# Calculated volume per atom, density and density of states near the Fermi level for crystals that contain yttrium

Calculations with WC in GPAW supplied the volume per atom, density and density of states near the Fermi level for the 8 crystals that contain yttrium listed here.

\begin{tabular}{lrrr}
\hline
crystal & volume per atom (Å³) & density (g/cm³) & DOS within 0.2 eV of the Fermi level (states/eV per atom) \\
\hline
YHg (R-3m) & 26.94 & 8.9 & 0.87 \\
YGa3Pt (I-4m2) & 17.99 & 9.1 & 0.43 \\
YS (rock salt) & 20.33 & 4.9 & 0.44 \\
YB2 (P6/mmm) & 11.82 & 5.2 & 0.33 \\
YMg (CsCl type) & 26.50 & 3.5 & 1.25 \\
YCrGe3 (P6\_3/mmc) & 17.54 & 6.8 & 0.35 \\
YSe (rock salt) & 23.05 & 6.0 & 0.49 \\
YIr2 (cubic Laves) & 17.61 & 14.9 & 0.60 \\
\hline
\end{tabular}

Crystals with a higher density of states near the Fermi level tend, on the whole, to have a larger volume per atom as well. The trend fails for YIr2 against YS: YIr2 leads in density of states near the Fermi level (0.60 states/eV per atom against 0.44 states/eV per atom), but its volume per atom is smaller (17.61 Å³ against 20.33 Å³). The highest density of states near the Fermi level in the table belongs to YMg (1.25 states/eV per atom), the lowest to YB2 (0.33 states/eV per atom).